**Formation energy, effective electron mass, mean nearest-neighbour distance and effective hole mass of crystals that contain lithium**

Below are formation energy, effective electron mass, mean nearest-neighbour distance and effective hole mass of 14 crystals that contain lithium. All values come from vdW-DF-cx calculations in SIESTA.

| crystal | structure | formation energy (eV/atom) | electron mass (mₑ) | mean nearest-neighbour distance (Å) | hole mass (mₑ) |
|---|---|---|---|---|---|
| Na3LiH4 | Pm-3m | -0.313 | 0.6 | 2.36 | 1.051 |
| Li4SiPCN3 | Amm2 | -0.367 | 0.6 | 1.75 | 0.881 |
| NaLi2P | Heusler | -0.581 | 0.3 | 2.73 | 0.368 |
| NaLi2As | Heusler | -0.629 | 0.3 | 2.81 | 0.279 |
| LiAlSe2 | R3m | -0.994 | 0.2 | 2.38 | 0.687 |
| LiAsBr4 | C2/m | -1.156 | 0.6 | 2.68 | 0.951 |
| LiBiO3 | R-3 | -1.248 | 0.3 | 2.12 | 3.266 |
| Li4AgI5 | I4/mmm | -1.462 | 0.8 | 2.97 | 0.426 |
| LiNbSe2O7 | Cmcm | -1.534 | 0.9 | 1.85 | 1.080 |
| Li4AgBr5 | I4/mmm | -1.692 | 0.4 | 2.72 | 0.497 |
| Li3Al2GaO6 | C2/m | -2.650 | 0.5 | 1.99 | 1.408 |
| Li4AgF5 | I4/mmm | -2.669 | 0.9 | 2.00 | 1.020 |
| LiLa4AgO8 | Cmmm | -2.848 | 2.3 | 2.12 | 1.475 |
| LiLa4CuO8 | Cmmm | -3.027 | 2.6 | 2.13 | 1.803 |

LiBiO3 has the largest effective hole mass in the table, 3.266 mₑ. The smallest effective hole mass, 0.279 mₑ, belongs to NaLi2As. A larger mean nearest-neighbour distance generally goes with a smaller effective hole mass in this set. The trend does not hold for LiLa4CuO8 and Li4SiPCN3. With 2.13 Å against 1.75 Å, the mean nearest-neighbour distance of LiLa4CuO8 is larger, while its effective hole mass, 1.803 mₑ against 0.881 mₑ, is larger. With almost equal mean nearest-neighbour distance, 2.12 Å for LiBiO3 and 2.13 Å for LiLa4CuO8, the two differ clearly in effective hole mass: 3.266 mₑ against 1.803 mₑ. Separating the 5 crystals that contain oxygen gives a mean effective hole mass of 1.806 mₑ for them and 0.684 mₑ for the rest.